**A computational survey of electron affinity and minimum direct gap in films with (010) faces that contain oxygen**

The table below summarises the electron affinity and minimum direct gap of 6 films with (010) faces that contain oxygen. All values were obtained from BLYP calculations performed in SIESTA 5.4.2. The geometries used here were obtained from earlier relaxations with r2SCAN.

| crystal | crystal structure | film | electron affinity (eV) | minimum direct gap (eV) |
|---|---|---|---|---|
| TaInO4(010) | P2/c | 11.6 Å | 3.58 | 3.196 |
| NaNO2(010) | Imm2 | 13.5 Å | 3.97 | 1.989 |
| Ta2O5(010) | Cmmm | 13.0 Å | 4.23 | 1.969 |
| TiO2(010) | Pbca | 4.6 Å | 4.45 | 3.409 |
| In2O3(010) | Pbcn | 8.3 Å | 5.62 | 0.377 |
| Au2O3(010) | Fdd2 | 12.8 Å | 6.08 | 0.315 |

Across the table, the electron affinity spans from 3.58 eV in TaInO4(010) up to 6.08 eV in Au2O3(010). A larger minimum direct gap is, for the most part, accompanied by a smaller electron affinity. Comparing TiO2(010) with NaNO2(010) illustrates a departure from the trend. With a minimum direct gap of 3.409 eV against 1.989 eV, TiO2(010) might be expected to follow the pattern, yet its electron affinity of 4.45 eV is larger than the 3.97 eV found for NaNO2(010).